# Crystals of space group P-43m: electronic permittivity and density

Using the unnamed code at the r2SCAN+D3(BJ) level, we obtained the electronic permittivity and density of 6 crystals of space group P-43m, as listed below. The mean atomic mass is not a calculated quantity but follows directly from the chemical formula.

```
crystal    mean atomic mass (u)  electronic relative permittivity  density (g/cm³)
Na3Li5Se4                    35                               3.8            2.823
Ag4Br3Cl                     88                               3.9            5.082
Na7LiSe4                     40                               3.6            2.747
Ag4BrCl3                     77                               3.7            4.732
TaCu3Se4                     86                               6.8            6.483
Zn3BeSe4                     65                               6.2            5.173
```

Of all entries, TaCu3Se4 has the highest electronic permittivity (6.8) and Na7LiSe4 the lowest (3.6). Crystals with a higher electronic permittivity tend to have a higher density as well. For Na3Li5Se4 and Ag4BrCl3, the trend does not hold: the electronic permittivity is 3.8 for Na3Li5Se4 and 3.7 for Ag4BrCl3, whereas the density is 2.823 g/cm³ and 4.732 g/cm³, respectively, so the density of Na3Li5Se4 is lower.